## Summary of band gaps across crystals of 5 elements

Entries: 14 crystals of 5 elements. Columns: band gaps, as calculated with rSCAN in Quantum ESPRESSO. Structures were relaxed beforehand with r2SCAN. Only the mean atomic mass is not computed here. It is derived from the formula.

| crystal | structure | band gap (eV) | mean atomic mass (u) |
|---|---|---|---|
| BaSrZnWO6 | F-43m | 3.1 | 57.0 |
| NaLaHfTiO6 | F-43m | 2.9 | 48.4 |
| K3Ta2NbB2O12 | Amm2 | 2.7 | 39.3 |
| LaYTaNbO8 | C2 | 4.2 | 52.5 |
| BaSrZrHfO6 | P4/mmm | 3.9 | 59.1 |
| Na2Co4CuAgO8 | P-1 | 0.9 | 36.3 |
| Ti2Ta2NbVSi12 | C2 | 0.0 | 52.1 |
| Na3Ta2NbB2O12 | Amm2 | 2.7 | 36.9 |
| TaNbVCN2 | Amm2 | 0.0 | 60.8 |
| LiLaHfTiO6 | F-43m | 2.9 | 46.8 |
| BaSrHfTiO6 | P4/mmm | 2.3 | 54.7 |
| Sr3ZrHfTiO9 | Amm2 | 3.1 | 48.3 |
| BaSrZrHfO6 | C2/c | 4.0 | 59.1 |
| Cs2AgAuBr3Cl3 | Fmm2 | 0.7 | 91.7 |

The mean atomic mass of LaYTaNbO8 is 52.5 u, that of Ti2Ta2NbVSi12 is 52.1 u, nearly the same. The band gap is 4.2 eV for LaYTaNbO8 but 0.0 eV for Ti2Ta2NbVSi12. Knowing the mean atomic mass of a crystal here says little about its band gap.